# Density of states near the Fermi level and distance to the site's neighbours in point defects in crystals that contain copper

Here we collect the density of states near the Fermi level and distance to the site's neighbours of 9 point defects in crystals that contain copper. The values come from calculations with r2SCAN, run in the unnamed plane-wave code.

| crystal | crystal structure | defect | DOS within 0.4 eV of the Fermi level (states/eV per atom) | mean distance to neighbours (Å) |
|---|---|---|---|---|
| YMgCu | P-62m | 5.56% Lu | 0.798 | 3.148 |
| Mg6CuSb | Amm2 | 8.33% In | 0.307 | 3.118 |
| CuAuSn2 | P-6m2 | Bi-doped, cell of 32 atoms | 0.319 | 2.937 |
| Cu2Sb | P4/nmm | 12.5% Pb | 0.286 | 2.828 |
| AlCu | WC type | In-doped, cell of 36 atoms | 0.300 | 2.791 |
| CuTe | – | Sb-doped, sheet, cell of 32 atoms | 0.338 | 2.677 |
| TiAlCu2 | Heusler | Ge-doped, cell of 32 atoms | 0.438 | 2.622 |
| Cu3AsSe4 | I-42m | Sb-doped, cell of 32 atoms | 0.363 | 2.550 |
| BaCu6As2 | P4/mmm | 12.5% Ge | 0.295 | 2.439 |

YMgCu with 5.56% Lu has the largest distance to the site's neighbours in the table, 3.148 Å. BaCu6As2 with 12.5% Ge has the smallest, 2.439 Å. There is no clear trend between the distance to the site's neighbours and the density of states near the Fermi level among these crystals.